Maximum zone-centre phonon frequency without LO shift, Young's modulus, effective electron mass and bulk modulus for a set of crystals of space group Cm that contain oxygen

The table below lists the calculated maximum zone-centre phonon frequency without LO shift, Young's modulus, effective electron mass and bulk modulus of 16 crystals of space group Cm that contain oxygen. All values were obtained with PBEsol in the unnamed code.

| crystal | max. phonon at Γ, no LO shift (cm⁻¹) | Young's modulus (GPa) | electron mass (mₑ) | bulk modulus (GPa) |
|---|---|---|---|---|
| Sc2GeSnO7 | 932.7 | 120 | 0.5 | 117.32 |
| MgZn4CdO6 | 569.2 | 97 | 0.2 | 131.85 |
| Sc2SiGeO7 | 1067.6 | 155 | 2.2 | 147.58 |
| ZrHfGe2O8 | 873.8 | 159 | 0.5 | 181.38 |
| WSnO5 | 914.1 | 163 | 1.6 | 131.56 |
| In4Te5O | 638.4 | 27 | 0.1 | 19.04 |
| MgZnO2 | 539.9 | 115 | 0.3 | 131.03 |
| LuAl2GaO6 | 797.8 | 123 | 0.4 | 119.51 |
| TaAl2SbO8 | 945.2 | 204 | 0.6 | 181.26 |
| CaMg2ZnCd2O6 | 576.3 | 76 | 0.2 | 107.65 |
| Sc2SiSnO7 | 1047.5 | 132 | 0.6 | 123.19 |
| NbGa2SbO8 | 907.3 | 158 | 0.4 | 172.05 |
| Mg2Zn3CdO6 | 577.0 | 100 | 0.2 | 127.21 |
| NbAl2SbO8 | 926.6 | 199 | 0.6 | 178.41 |
| In2SiGeO7 | 1054.6 | 135 | 0.3 | 129.99 |
| Sc2NbSbO8 | 853.9 | 139 | 1.0 | 156.89 |

When the crystals are compared pairwise, the one with the higher bulk modulus mostly has the higher Young's modulus too. Not every pair follows the rule. For MgZn4CdO6 the bulk modulus is 131.85 GPa and for Sc2SiSnO7 it is 123.19 GPa, yet the Young's modulus of MgZn4CdO6 (97 GPa) is lower than that of Sc2SiSnO7 (132 GPa). Among these crystals, TaAl2SbO8 has the highest Young's modulus (204 GPa), while In4Te5O has the lowest (27 GPa).